### Table of density of states near the Fermi level, maximum atomic spin moment and degree of spin polarisation near the Fermi level for crystals of space group Cmmm

For 6 crystals of space group Cmmm, the table reports the density of states near the Fermi level, maximum atomic spin moment and degree of spin polarisation near the Fermi level as calculated with PW91 in SIESTA 5.4.2. A separate method, PBE, supplies the relaxed crystal structures used here. The mean atomic mass does not come from the calculations. It follows from the formula.

```
crystal,DOS within 0.2 eV of the Fermi level (states/eV per atom),mean atomic mass (u),max. spin moment of an atom (μB),degree of spin polarisation (%)
TiVO4,0.5,27,0.96,100.0
TaVO4,0.5,49,1.78,96.4
Ni3Pd,1.7,71,0.74,81.0
VWO4,0.4,50,1.68,67.6
TaMn,1.0,118,1.00,32.9
MnFe6Pt,0.9,73,2.62,11.4
```

TiVO4 shows the highest degree of spin polarisation near the Fermi level in the table, at 100.0 %, while MnFe6Pt shows the lowest degree of spin polarisation near the Fermi level, at 11.4 %. A higher mean atomic mass generally goes along with a lower degree of spin polarisation near the Fermi level in this table, although the trend is not strict. Compared with VWO4, Ni3Pd has a higher mean atomic mass (71 u against 50 u) and still a degree of spin polarisation near the Fermi level that is higher (81.0 % against 67.6 %). Among the crystals that contain vanadium, 3 in number, the degree of spin polarisation near the Fermi level averages 88.0 %. Among the rest it averages 41.8 %.